## Point defects in crystals that contain cadmium: outward shift of the neighbours and maximum shift of a host atom

Below are 8 point defects in crystals that contain cadmium. For each, the table gives outward shift of the neighbours and maximum shift of a host atom, calculated with PET-OMat-S in UPET.

<table>
<tr><th>crystal</th><th>crystal structure</th><th>defect</th><th>mean outward shift of neighbours (Å)</th><th>max. shift of a host atom (Å)</th></tr>
<tr><td>ZnCd2Hg3Te3S3</td><td>Cm</td><td>Te-on-Hg antisite (site 2 of 2), cell of 36 atoms</td><td>0.1</td><td>0.2</td></tr>
<tr><td>Cd2SeS</td><td>R3m</td><td>S-on-Se antisite (site 2 of 2), cell of 32 atoms</td><td>-0.1</td><td>0.1</td></tr>
<tr><td>MgZn4CdO6</td><td>P3m1</td><td>Zn vacancy (site 3 of 4), cell of 35 atoms</td><td>0.2</td><td>0.3</td></tr>
<tr><td>Zn2Cd3TeS4</td><td>I-4m2</td><td>Te-on-Zn antisite, cell of 30 atoms</td><td>0.3</td><td>0.4</td></tr>
<tr><td>CdP2</td><td>Pna2_1</td><td>Cd vacancy, cell of 23 atoms</td><td>-0.2</td><td>0.2</td></tr>
<tr><td>MgCd3Te4</td><td>P3m1</td><td>Cd-on-Mg antisite, cell of 32 atoms</td><td>0.0</td><td>0.1</td></tr>
<tr><td>MgCd5Se3S3</td><td>Pm</td><td>S vacancy (site 3 of 3), cell of 23 atoms</td><td>-0.2</td><td>0.7</td></tr>
<tr><td>CdCu2GeSe4</td><td>I-42m</td><td>Cu-on-Ge antisite, cell of 32 atoms</td><td>-0.1</td><td>0.2</td></tr>
</table>

In this table, maximum shift of a host atom and outward shift of the neighbours show no clear relation.